The table lists the density of states near the Fermi level and Fermi velocity of 12 elemental crystals, which we calculate with SCAN in GPAW. The structures come from a prior relaxation with r2SCAN.

```
crystal  structure  DOS within 0.2 eV of the Fermi level (states/eV per atom)  mean Fermi velocity (×10⁵ m/s)
Al        I4_1/amd                                                        0.5                            14.4
Sn        I4_1/amd                                                        0.5                            13.3
Si        I4_1/amd                                                        0.3                            13.2
Cu             hcp                                                        0.3                            10.0
Ir             fcc                                                        0.8                             8.4
Rh             fcc                                                        1.2                             6.4
Re             hcp                                                        0.8                             5.7
V              bcc                                                        1.7                             4.0
V              fcc                                                        1.5                             3.6
V              hcp                                                        1.7                             3.1
Pd             fcc                                                        2.0                             3.0
Sc             fcc                                                        1.9                             2.8
```

Sorting by density of states near the Fermi level, we find that the Fermi velocity mostly falls as the density of states near the Fermi level rises. A comparison of Al and Si runs against this tendency. Al has the higher density of states near the Fermi level of the two (0.5 states/eV per atom against 0.3 states/eV per atom), while its Fermi velocity (14.4 ×10⁵ m/s) is higher than that of Si (13.2 ×10⁵ m/s).

Sn and Cu contradict the tendency too. The density of states near the Fermi level is 0.5 states/eV per atom for Sn and 0.3 states/eV per atom for Cu, so Sn has the higher density of states near the Fermi level, yet the Fermi velocity of Sn, at 13.3 ×10⁵ m/s, is higher than the value of 10.0 ×10⁵ m/s for Cu. The largest value of the Fermi velocity belongs to Al (14.4 ×10⁵ m/s) and the smallest to Sc (2.8 ×10⁵ m/s).